This table contains calculated values of the minimum optical phonon frequency and minimum direct gap for 7 crystals that contain indium. The calculations were made with HISS in the unnamed code.

```
crystal     structure  min. optical phonon at Γ (cm⁻¹)  minimum direct gap (eV)
AlGaIn2Te4      I-42m                              -31                    0.380
GaIn3N4         P-43m                              134                    1.780
AlIn3N4         P-43m                              135                    2.377
AgInTe2         I-42d                               34                    1.387
AlGaIn2Se4      I-42m                              -46                    0.486
ScIn3N4         P-43m                              132                    2.771
In3BN4          P-43m                              136                    2.176
```

In3BN4 has the highest minimum optical phonon frequency of the table, 136 cm⁻¹, and AlGaIn2Se4 the lowest, -46 cm⁻¹. Crystals with a higher minimum optical phonon frequency tend to have a larger minimum direct gap as well. This does not hold for In3BN4 and ScIn3N4. The minimum optical phonon frequency of In3BN4 is higher, 136 cm⁻¹ against 132 cm⁻¹, while its minimum direct gap is smaller, 2.176 eV against 2.771 eV. For the 4 crystals that contain nitrogen, the minimum optical phonon frequency averages 134 cm⁻¹. The remaining crystals average -14 cm⁻¹. GaIn3N4 and ScIn3N4 have nearly the same minimum optical phonon frequency (134 cm⁻¹ and 132 cm⁻¹), but their minimum direct gap differs clearly (1.780 eV and 2.771 eV). Any phonon frequency shown as negative is to be read as imaginary. An imaginary frequency is taken to mean that the structure is not stable in this form.